# Table of gap between filled and empty levels and defect formation energy for tin vacancies in crystals that contain selenium

Calculations with PBEsol, performed in GPAW 26.7.0, provide the gap between filled and empty levels and defect formation energy of 10 tin vacancies in crystals that contain selenium, which are shown in the table.

```
crystal      crystal structure                                                                 defect  gap between filled and empty levels (eV)  defect formation energy (eV)
SnSe                 rock salt                                           Sn vacancy, cell of 31 atoms                                      0.00                           0.0
SnPb3Se4                 Pm-3m                                           Sn vacancy, cell of 31 atoms                                      0.00                           1.5
Sn3Te2Se                 P-3m1                            Sn vacancy (next to 6 Te), cell of 23 atoms                                      0.00                           0.8
Ge3Sn3TeSe5               P3m1                             Sn vacancy (site 1 of 3), cell of 35 atoms                                      0.00                           0.9
SnPb2Se3                 P-3m1                                           Sn vacancy, cell of 23 atoms                                      0.00                           1.5
Sn2SeS3                   Imm2                    Sn vacancy (next to 5 S and 1 Se), cell of 23 atoms                                      0.04                           2.9
PtSnSe4                      –                                    Sn vacancy, sheet, cell of 35 atoms                                      0.09                           4.2
Sn3Se4S2                     –             Sn vacancy (next to 1 S and 5 Se), sheet, cell of 26 atoms                                      0.57                           2.5
GeSnSe4                    I-4  Sn vacancy, +0.8% biaxial strain in the (001) plane, cell of 29 atoms                                      0.67                           2.5
SnSeS                        –             Sn vacancy (next to 4 S and 2 Se), sheet, cell of 26 atoms                                      1.31                           3.4
```

- The gap between filled and empty levels and the defect formation energy tend to rise together: most crystals with a larger gap between filled and empty levels also have a higher defect formation energy.
- A case that does not fit is that of the Sn vacancy in GeSnSe4 and the Sn vacancy in PtSnSe4. The gap between filled and empty levels is 0.67 eV for the Sn vacancy in GeSnSe4 and 0.09 eV for the Sn vacancy in PtSnSe4, and the defect formation energy is 2.5 eV and 4.2 eV, so the crystal with the larger gap between filled and empty levels here has the lower defect formation energy.
- The defect formation energy ranges from 0.0 eV for the Sn vacancy in SnSe to 4.2 eV for the Sn vacancy in PtSnSe4.
- The 3 crystals that contain sulfur have a mean defect formation energy of 2.9 eV, compared with 1.6 eV for the others.

These are neutral defects, and their energies assume that atoms are exchanged with the pure elements.